The table lists the shear modulus and minimum optical phonon frequency of 21 crystals of space group Pm. All values were calculated with PBE in the unnamed plane-wave code.

| crystal | shear modulus (GPa) | min. optical phonon at Γ (cm⁻¹) |
|---|---|---|
| KNaH2S2 | 5.44 | 46 |
| RbNaH2O2 | 5.71 | 72 |
| Mg2ZnCdTe4 | 13.99 | 33 |
| AlInBiAs | 21.69 | 30 |
| V3Bi3N8 | 22.41 | 45 |
| In6SbAs5 | 23.59 | 34 |
| CaZn3O4 | 30.50 | 85 |
| LaGd3O6 | 37.00 | 73 |
| Al4SbAsP2 | 39.30 | 57 |
| Hf5GeN8 | 45.08 | 75 |
| AlGa2As2N | 45.70 | 61 |
| Zr2TiNiSi4 | 48.26 | 93 |
| Si7Sn | 52.54 | 41 |
| HfGe5N8 | 53.91 | 70 |
| Ni3PtGe4 | 60.06 | 85 |
| HfSi4GeN8 | 61.08 | 74 |
| YAlGa2N4 | 61.74 | 112 |
| Si4GePbN8 | 72.20 | 56 |
| ScAlGa2N4 | 78.02 | 141 |
| ZnAl6SiN8 | 117.66 | 166 |
| Si7SnC8 | 162.57 | 121 |

Where the minimum optical phonon frequency is higher, the shear modulus is usually higher too. Compare CaZn3O4 with Si4GePbN8. The minimum optical phonon frequency is higher for CaZn3O4 (85 cm⁻¹ against 56 cm⁻¹). The shear modulus is lower for CaZn3O4 (30.50 GPa against 72.20 GPa). This runs against the tendency.

The highest minimum optical phonon frequency belongs to ZnAl6SiN8. The lowest minimum optical phonon frequency belongs to AlInBiAs. 4 crystals in the table contain arsenic. Their mean minimum optical phonon frequency is 46 cm⁻¹. The mean for the other crystals is 82 cm⁻¹.